Point defects in crystals that contain titanium compared by density of states near the Fermi level and change in volume per atom

The density of states near the Fermi level and change in volume per atom shown here were calculated for 9 point defects in crystals that contain titanium with the unnamed code at the PBEsol level.

```
crystal    crystal structure                      defect  DOS within 0.4 eV of the Fermi level (states/eV per atom)  change in volume (%)
Sr2TiNbO6             P4/mmm  Pb-doped, cell of 40 atoms                                                        0.2                   5.7
Ti3VSi4                 Pmmm  Ta-doped, cell of 32 atoms                                                        0.6                   0.6
ZrTiSi2               P2_1/m                    12.5% Al                                                        0.4                   1.6
Ti3In               P6_3/mmc  Hf-doped, cell of 24 atoms                                                        1.2                   1.2
TiNiSi                  Pnma  Ge-doped, cell of 24 atoms                                                        0.5                   0.7
TiAl                  P4/mmm  Si-doped, cell of 32 atoms                                                        0.8                  -0.8
TiTaSi4                 Amm2   W-doped, cell of 30 atoms                                                        0.4                   0.3
TiC                rock salt  Mn-doped, cell of 32 atoms                                                        0.2                  -1.0
ThTiB4                  Cmmm                     12.5% C                                                        0.3                  -2.7
```

Compared crystal by crystal, density of states near the Fermi level and change in volume per atom follow no recognizable pattern. The largest change in volume per atom belongs to Pb-doped Sr2TiNbO6 with 5.7 %, the smallest change in volume per atom to ThTiB4 with 12.5% C with -2.7 %.